Calculations with PBE in VASP gave ionisation energy and band gap for 12 films that contain sulfur, as tabulated below. The calculations used structures previously relaxed with PBEsol.

| crystal | crystal structure | film | ionisation energy (eV) | band gap (eV) |
|---|---|---|---|---|
| Hf2Ti2SO7(100) | – | 8 Å, S at the surface | 7.28 | 2.855 |
| Mg5Se2S3(010) | Cm | 4.1 Å | 6.58 | 3.361 |
| Zr2SO3(100) | – | 10 Å, S at the surface | 6.57 | 1.416 |
| SrSnS3(010) | Pnma | 3.9 Å | 6.51 | 2.631 |
| AgGaS2(110) | I-42d | 4.0 Å | 6.29 | 2.503 |
| CdS(110) | zinc blende | 8.2 Å | 5.97 | 1.750 |
| GaInS3(010) | Cc | 13.3 Å | 5.95 | 1.589 |
| CuAgS(100) | Cmcm | 5.9 Å | 5.40 | 1.687 |
| HfSO(001) | P2_13 | 8.4 Å | 5.08 | 2.184 |
| HgS(10-10) | P6_3mc | 7.2 Å | 5.02 | 0.419 |
| Pb5Te2Se2S(010) | R3m | 4.4 Å | 4.73 | 1.402 |
| Ge5Te4S(010) | Cm | 6.1 Å | 4.70 | 0.464 |

Hf2Ti2SO7(100) has the highest ionisation energy, 7.28 eV, and Ge5Te4S(010) the lowest, 4.70 eV. Crystals with a larger band gap mostly have a higher ionisation energy as well. The tendency does not hold for HfSO(001) and Zr2SO3(100). With band gap values of 2.184 eV and 1.416 eV, the ionisation energy of HfSO(001) is lower: 5.08 eV against 6.57 eV.